# Values of ionisation energy, band gap and electron affinity calculated for films that contain aluminium

For 11 films that contain aluminium, the ionisation energy, band gap and electron affinity were calculated with LAK. The calculations were performed with VASP, and the results are collected in the table. The geometries were not relaxed in these calculations but had been optimized earlier with PBE.

```
crystal,crystal structure,film,ionisation energy (eV),band gap (eV),electron affinity (eV)
AlAs(110),zinc blende,22.3 Å,5.675,1.590,4.085
InAlN2(100),Pna2_1,14.4 Å,5.438,1.378,4.060
Al2SbAs(11-20),R3m,12.7 Å,5.166,1.179,3.987
AlB2N3(100),Imm2,4.1 Å,5.723,1.795,3.928
AlSb(110),zinc blende,8.8 Å,5.057,1.148,3.909
AlInP2(11-20),R3m,8.1 Å,5.925,2.058,3.867
AlGa2As3(100),I-4m2,8.1 Å,5.430,1.593,3.836
Al2BiAs(11-20),P3m1,10.7 Å,4.642,1.085,3.557
TaAlO4(110),C2/m,7.2 Å,7.580,4.581,2.999
AlN(10-10),wurtzite,5.4 Å,5.924,2.982,2.941
LiAlO2(001),P4_12_12,7.9 Å,6.658,4.309,2.348
```

- The band gap ranges from 1.085 eV for Al2BiAs(11-20) to 4.581 eV for TaAlO4(110).
- Where the band gap is larger, the ionisation energy is mostly higher too.
- Counter to this tendency, the ionisation energy of AlGa2As3(100) (5.430 eV) is lower than that of AlAs(110) (5.675 eV), even though the band gap of AlGa2As3(100) is larger (1.593 eV vs 1.590 eV).
- Averaged over the 4 crystals that contain arsenic, the band gap is 1.362 eV. For the other crystals, the average is 2.607 eV.